### Mean nearest-neighbour distance, formation energy and density of crystals that contain hafnium, a worked exercise

The mean nearest-neighbour distance, formation energy and density of 8 crystals that contain hafnium appear in the table that follows. They come from calculations with r2SCAN, carried out in the unnamed code. Unlike the other columns, the mean atomic mass needs no calculation beyond the formula itself.

```
crystal     structure  mean nearest-neighbour distance (Å)  formation energy (eV/atom)  density (g/cm³)  mean atomic mass (u)
MgHfAl2O6       P-3m1                               1.8949                      −3.171             5.58                    35
HfGe2N4         I-42d                               1.8818                      −0.594             7.72                    54
ZrHf2Ti2N5       C2/m                               2.1810                      −1.892             9.31                    61
Hf6C5N           C2/m                               2.3066                      −1.316            12.83                    95
Hf3CN2           Cmcm                               2.2641                      −1.700            13.39                    96
Hf3W3C5            Cm                               2.1244                      −0.562            14.20                   104
HfPtSi2        Pmn2_1                               2.5800                      −0.626            11.59                   107
Zr2Hf2O        P4/mmm                               2.4406                      −1.144             9.97                   111
```

- Crystals with a larger mean nearest-neighbour distance tend, on the whole, to have a higher mean atomic mass as well.
- Compare Hf6C5N with Hf3W3C5. The mean nearest-neighbour distance of Hf6C5N is larger (2.3066 Å against 2.1244 Å), while its mean atomic mass is lower (95 u against 104 u).
- At one end of the range of mean nearest-neighbour distances stands HfPtSi2, with 2.5800 Å. At the other end is HfGe2N4, with 1.8818 Å.